# Table of effective electron mass and formation energy for crystals that contain tin

For 11 crystals that contain tin I calculated the effective electron mass and formation energy with PBE, using GPAW 26.7.0. The results are in the table below.

| crystal | electron mass (mₑ) | formation energy (eV/atom) |
|---|---|---|
| ZrTi2SnO8 (Imm2) | 0.787 | -2.7289 |
| ZrHfGeSnO8 (I-4) | 0.532 | -2.5052 |
| Si3SnO8 (P2/m) | 0.376 | -2.1989 |
| ZrSiSn2O8 (Cm) | 1.153 | -2.1004 |
| Si2SnCO8 (C2) | 0.677 | -1.8452 |
| GeSnO4 (Pmn2_1) | 0.172 | -1.5782 |
| K2SnCl6 (P4/mnc) | 0.702 | -1.5136 |
| Rb2SnI3Br3 (Fmm2) | 0.302 | -1.1615 |
| CsRb2Sn3I9 (P-3m1) | 0.091 | -1.0443 |
| Ge5SnN8 (F-43m) | 0.147 | 0.1295 |
| GeSn2N4 (Pm) | 0.126 | 0.2666 |

Formation energy ranges from -2.7289 eV/atom for ZrTi2SnO8 up to 0.2666 eV/atom for GeSn2N4. Crystals with a larger effective electron mass mostly have a lower formation energy, though not in every case. One exception is K2SnCl6: its effective electron mass is larger than that of Si3SnO8 (0.702 mₑ against 0.376 mₑ), yet its formation energy is higher (-1.5136 eV/atom against -2.1989 eV/atom). Mean formation energy: -2.1595 eV/atom for the 6 crystals that contain oxygen, -0.6647 eV/atom for all others.